Calculations with PBEsol in VASP provide the defect formation energy and gap between filled and empty levels of the 11 point defects in crystals that contain aluminium compiled below.

| crystal | crystal structure | defect | defect formation energy (eV) | gap between filled and empty levels (eV) |
|---|---|---|---|---|
| Al4SnO8 | C2/m | Al vacancy (4-fold site), cell of 25 atoms | 12.402 | 0.00 |
| Al4SiO8 | C2/m | Al interstitial, cell of 27 atoms | 3.188 | 0.00 |
| AlGa2As3 | P-4m2 | As vacancy (site 3 of 3), cell of 23 atoms | 2.822 | 0.00 |
| AlGa4InP6 | P3m1 | Al-on-P antisite (site 2 of 6), cell of 36 atoms | 2.567 | 0.00 |
| AlIn4Sb2P3 | R3m | P vacancy (site 2 of 3), cell of 29 atoms | 2.317 | 0.00 |
| Ga3AlAs4 | Pmm2 | As-on-Ga antisite (site 1 of 2), cell of 32 atoms | 1.974 | 0.17 |
| GaAl3N4 | P-43m | Ga-on-Al antisite, cell of 32 atoms | 1.771 | 3.26 |
| Al3Ga2InAs2P4 | P1 | Ga-on-Al antisite (site 2 of 3), cell of 36 atoms | 0.310 | 1.29 |
| AlGa4InN6 | P3m1 | Al-on-Ga antisite (site 1 of 4), cell of 36 atoms | -1.724 | 1.03 |
| Sc3AlN4 | C2/m | Sc-on-Al antisite, cell of 32 atoms | -1.750 | 0.06 |
| AlGaIn2O6 | P-6m2 | Al-on-In antisite, cell of 40 atoms | -2.936 | 1.67 |

A higher defect formation energy generally goes with a smaller gap between filled and empty levels in this set. The tendency does not hold for the Ga-on-Al antisite in GaAl3N4 relative to the Sc-on-Al antisite in Sc3AlN4: with 1.771 eV against -1.750 eV, the Ga-on-Al antisite in GaAl3N4 has the higher defect formation energy, but its gap between filled and empty levels of 3.26 eV is larger than that of the Sc-on-Al antisite in Sc3AlN4, 0.06 eV. Separating the 3 crystals that contain nitrogen from the others gives mean gap between filled and empty levels values of 1.45 eV and 0.39 eV, respectively. The defects are neutral, and their energies refer to atoms exchanged with the pure elements.